Using the unnamed code with PBEsol, distance to the site's neighbours, change in volume per atom and maximum atomic spin moment were computed for 8 point defects in crystals that contain sulfur, and these values make up the table below.

<table>
<tr><th>crystal</th><th>crystal structure</th><th>defect</th><th>mean distance to neighbours (Å)</th><th>change in volume (%)</th><th>max. spin moment of an atom (μB)</th></tr>
<tr><td>CdS</td><td>zinc blende</td><td>Ir-doped, cell of 32 atoms</td><td>2.3259</td><td>−1.404</td><td>1.3</td></tr>
<tr><td>In2Cu2SeS3</td><td>C2</td><td>Ni-doped, cell of 32 atoms</td><td>2.2397</td><td>−0.402</td><td>0.6</td></tr>
<tr><td>SnS2</td><td>Fd-3m</td><td>Mo-doped, cell of 48 atoms</td><td>2.4313</td><td>−0.312</td><td>1.1</td></tr>
<tr><td>ZnS</td><td>wurtzite</td><td>5.56% Cr</td><td>2.3449</td><td>0.227</td><td>3.3</td></tr>
<tr><td>CdSO4</td><td>Pmn2_1</td><td>N-doped, cell of 24 atoms</td><td>1.5948</td><td>0.290</td><td>0.5</td></tr>
<tr><td>RbLaS2</td><td>R-3m</td><td>P-doped, cell of 28 atoms</td><td>2.9451</td><td>0.620</td><td>0.5</td></tr>
<tr><td>La3SO3</td><td>R-3</td><td>As-doped, cell of 28 atoms</td><td>3.0273</td><td>1.429</td><td>0.0</td></tr>
<tr><td>ZnAg2SnS4</td><td>Pmn2_1</td><td>Sb-doped, cell of 32 atoms</td><td>2.6834</td><td>2.261</td><td>0.2</td></tr>
</table>

Of all entries, Sb-doped ZnAg2SnS4 shows the largest change in volume per atom (2.261 %), while Ir-doped CdS shows the smallest (−1.404 %). Change in volume per atom and maximum atomic spin moment tend to move in opposite directions here, a larger change in volume per atom mostly coming with a smaller maximum atomic spin moment. Against the tendency, ZnS with 5.56% Cr combines a larger change in volume per atom than Ni-doped In2Cu2SeS3 (0.227 % against −0.402 %) with a maximum atomic spin moment that is larger (3.3 μB against 0.6 μB).